## Calculated band gap, mean nearest-neighbour distance, work function and density of states near the Fermi level of films that contain selenium

For 6 films that contain selenium, the band gap, mean nearest-neighbour distance, work function and density of states near the Fermi level were calculated with PBEsol, using the unnamed plane-wave code. The results are gathered in the table below.

\begin{tabular}{lrrrrrr}
\hline
crystal & crystal structure & film & band gap (eV) & mean nearest-neighbour distance (Å) & work function (eV) & DOS within 0.2 eV of the Fermi level (states/eV per atom) \\
\hline
Sc5As4Se(110) & I4/m & 18.1 Å & 0.000 & 2.627 & 3.9 & 0.2 \\
Ti3Ir3Se2O10(100) & – & 10 Å, Se at the surface & 0.000 & 2.016 & 5.8 & 0.6 \\
CuSe(110) & zinc blende & 9.6 Å & 0.000 & 2.322 & 5.7 & 0.8 \\
Ti3SeS2(010) & Cm & 9.8 Å & 0.000 & 2.424 & 3.7 & 0.8 \\
Ti2SeS(11-20) & P-6m2 & 8.2 Å & 0.000 & 2.402 & 3.8 & 0.9 \\
Ti5Te2Se2(110) & C2/m & 10.0 Å & 0.000 & 2.551 & 3.6 & 1.0 \\
\hline
\end{tabular}

There is a tendency in the table for the work function to be smaller where the mean nearest-neighbour distance is larger. The tendency is not without exceptions. Compare Sc5As4Se(110) with Ti3SeS2(010): the mean nearest-neighbour distance of Sc5As4Se(110), 2.627 Å, is larger than the 2.424 Å of Ti3SeS2(010), and yet the work function of Sc5As4Se(110), 3.9 eV, is larger than that of Ti3SeS2(010), 3.7 eV. The mean nearest-neighbour distance ranges from 2.016 Å for Ti3Ir3Se2O10(100) to 2.627 Å for Sc5As4Se(110).